Crystals that contain technetium: calculated volume per atom and formation energy

For 9 crystals that contain technetium, the volume per atom and formation energy were calculated with PBE+U, using VASP, and are summarised in the table. The mean atomic mass follows directly from the formula of each crystal and is not a calculated result.

| crystal | structure | volume per atom (Å³) | mean atomic mass (u) | formation energy (eV/atom) |
|---|---|---|---|---|
| Ni2Tc2O7 | I4_1/amd | 11.31 | 38.5 | −1.48 |
| Ho2FeTcO6 | I4/m | 12.09 | 57.9 | −2.70 |
| Eu2ReTc3 | P6_3/mmc | 19.26 | 130.2 | 0.39 |
| Gd2Mg17Tc4 | I-42m | 22.37 | 48.5 | 0.12 |
| Co2Tc2O7 | I4_1/amd | 11.31 | 38.5 | −1.55 |
| Co2TcO4 | Imma | 11.32 | 39.8 | −1.54 |
| GdAl8Tc4 | I4/mmm | 16.35 | 58.5 | −0.43 |
| Mn2Tc2O7 | I4_1/amd | 11.70 | 37.8 | −1.92 |
| Gd2GaTc | P6_3cm | 22.74 | 120.3 | −0.18 |

The mean atomic mass and the volume per atom tend to rise together, with a higher mean atomic mass usually accompanied by a larger volume per atom. The tendency does not hold for GdAl8Tc4 compared with Gd2Mg17Tc4. With mean atomic mass values of 58.5 u and 48.5 u, their volumes per atom are 16.35 Å³ and 22.37 Å³, so the volume per atom of GdAl8Tc4 is smaller. A mean volume per atom of 11.55 Å³ is obtained for the 5 crystals that contain oxygen, compared with 20.18 Å³ for the rest.